**Calculated distance to the site's neighbours and density of states near the Fermi level for point defects in crystals that contain antimony**

Below are distance to the site's neighbours and density of states near the Fermi level of 13 point defects in crystals that contain antimony. None of the values is measured. They were computed in VASP 6.6.1 with PBE.

\begin{tabular}{lrrrr}
\hline
crystal & crystal structure & defect & mean distance to neighbours (Å) & DOS within 0.4 eV of the Fermi level (states/eV per atom) \\
\hline
LaAgPbSb & P4/nmm & Au-doped, cell of 32 atoms & 3.244 & 0.58 \\
GaInSbAs & P3m1 & 25\% Sn, +0.5\% biaxial strain in the (0001) plane & 2.765 & 0.19 \\
AlInSbN & R3m & Sn-doped, cell of 28 atoms & 2.721 & 0.25 \\
AlIn3Sb3As & Pmmm & 5.56\% Cd & 3.083 & 0.50 \\
LiZnSb & P4/nmm & 25\% Ge, +0.5\% biaxial strain in the (100) plane & 2.821 & 0.21 \\
AuSb2 & Pa-3 & 25\% Zn & 2.805 & 0.40 \\
SrCaCu2Sb2 & P-3m1 & Pb-doped, cell of 24 atoms & 2.955 & 0.20 \\
In2SbAs & P4mm & Ge-doped, cell of 32 atoms & 2.531 & 0.41 \\
In4SbP2N & P-4m2 & Ge-doped, cell of 32 atoms & 2.590 & 0.15 \\
Hf5Sb4 & P6\_3/mcm & Ta-doped, cell of 36 atoms & 3.214 & 0.59 \\
Zr10Al3Sb3 & P-62m & Zn-doped, cell of 32 atoms & 3.040 & 0.69 \\
In2SbP & R3m & 25\% C & 2.288 & 0.17 \\
Hf2CuSb3 & P-4m2 & Co-doped, cell of 24 atoms & 2.798 & 0.58 \\
\hline
\end{tabular}

The largest distance to the site's neighbours belongs to Au-doped LaAgPbSb, at 3.244 Å. The smallest belongs to In2SbP with 25% C, at 2.288 Å. Sorting by density of states near the Fermi level roughly sorts by distance to the site's neighbours too. The crystals with a higher density of states near the Fermi level mostly show a larger distance to the site's neighbours. Ge-doped In2SbAs and Pb-doped SrCaCu2Sb2 form an exception. Ge-doped In2SbAs has a higher density of states near the Fermi level (0.41 states/eV per atom against 0.20 states/eV per atom). Its distance to the site's neighbours is smaller all the same (2.531 Å against 2.955 Å). Of the crystals listed, 6 contain indium. On average, their distance to the site's neighbours is 2.663 Å. For the others it is 2.982 Å.